### Calculated volume per atom, density and formation energy of crystals that contain copper

For 12 crystals that contain copper, volume per atom, density and formation energy were calculated with VASP at the PBEsol level, and the results are collected below. The column of mean atomic masses follows from each formula and needs no calculation.

```
crystal	structure	mean atomic mass (u)	volume per atom (Å³)	density (g/cm³)	formation energy (eV/atom)
InCuF4	R-3m	42	12.2	5.8	-1.86
Sr2Cu3O5	Immm	45	12.2	6.0	-1.53
Fe2CuO4	spinel	34	9.3	6.1	-1.18
In2CuAuO4	C2/m	69	14.2	8.1	-1.11
BaCuSb	P6_3/mmc	108	28.1	6.4	-0.71
LaCdCuAu	F-43m	128	21.0	10.1	-0.37
MgCuSb	half-Heusler	70	19.5	5.9	-0.29
CuS	C2/c	48	15.7	5.1	-0.18
Cu2AuSn	P4/mmm	111	15.4	11.9	-0.02
Ni2Cu3	Immm	62	10.9	9.4	0.03
Ti2CuW2	Cm	105	15.1	11.6	0.10
CoNiCu2	Pmmm	61	10.9	9.3	0.13
```

Where the volume per atom is larger, the mean atomic mass is usually higher too. For CuS and In2CuAuO4, things go the other way: CuS leads in volume per atom with 15.7 Å³ against 14.2 Å³, but its mean atomic mass is lower, at 48 u compared with 69 u. InCuF4 and Ni2Cu3 also go against the tendency. Although the volume per atom of InCuF4 is larger (12.2 Å³ against 10.9 Å³), its mean atomic mass of 42 u is lower than the 62 u found for Ni2Cu3.